### Computed defect formation energy and gap between filled and empty levels for a set of point defects in crystals that contain oxygen

This table gives defect formation energy and gap between filled and empty levels for 14 point defects in crystals that contain oxygen. The values are not measured. They were calculated with PBEsol, using SIESTA.

| crystal | crystal structure | defect | defect formation energy (eV) | gap between filled and empty levels (eV) |
|---|---|---|---|---|
| ScAl3O6 | P-3m1 | Sc-on-Al antisite (5-fold site), cell of 40 atoms | -0.392 | 4.129 |
| TiGeO4 | F-43m | Ti-on-Ge antisite, cell of 24 atoms | -5.029 | 3.850 |
| LaYO3 | C2/m | Y-on-La antisite, cell of 30 atoms | -0.426 | 3.806 |
| Si3SnO8 | C2 | Sn interstitial, cell of 25 atoms | -0.241 | 2.887 |
| SiGe2SnO8 | C2 | Sn interstitial, cell of 25 atoms | 0.075 | 1.786 |
| MgTa2O6 | P4_2/mnm | O vacancy (site 2 of 2), cell of 35 atoms | 6.816 | 0.635 |
| Ta3NbO10 | Amm2 | Ta vacancy (site 3 of 3), cell of 27 atoms | 18.310 | 0.084 |
| LiTaO3 | R-3 | Ta interstitial, cell of 41 atoms | 3.627 | 0.068 |
| Na3SbO3 | I-43m | Li interstitial, cell of 29 atoms | 0.703 | 0.051 |
| Zn2GeSnO6 | R3 | Ge vacancy, cell of 39 atoms | 10.583 | 0.000 |
| YNbO4 | P2/c | H interstitial, cell of 25 atoms | 1.419 | 0.000 |
| KNbO3 | Amm2 | O vacancy (site 2 of 2), −1% biaxial strain in the (100) plane, cell of 29 atoms | 5.326 | 0.000 |
| Li3CrO4 | Pmn2_1 | Li vacancy (site 2 of 2), cell of 31 atoms | 2.606 | 0.000 |
| MgZnGe2O6 | R3 | Ge vacancy (site 1 of 2), cell of 39 atoms | 10.552 | 0.000 |

The table shows a tendency for the defect formation energy to decrease as the gap between filled and empty levels increases. Some crystals do not fit this tendency. Compare the Ta vacancy in Ta3NbO10 and the H interstitial in YNbO4. The Ta vacancy in Ta3NbO10 has the larger gap between filled and empty levels, 0.084 eV against 0.000 eV. Its defect formation energy, however, is higher: 18.310 eV against 1.419 eV. Split the table in two groups. The 3 crystals that contain niobium have a mean gap between filled and empty levels of 0.028 eV, and all others have a mean of 1.565 eV.

The energies below describe neutral defects. Any atom added or removed is exchanged with the pure element.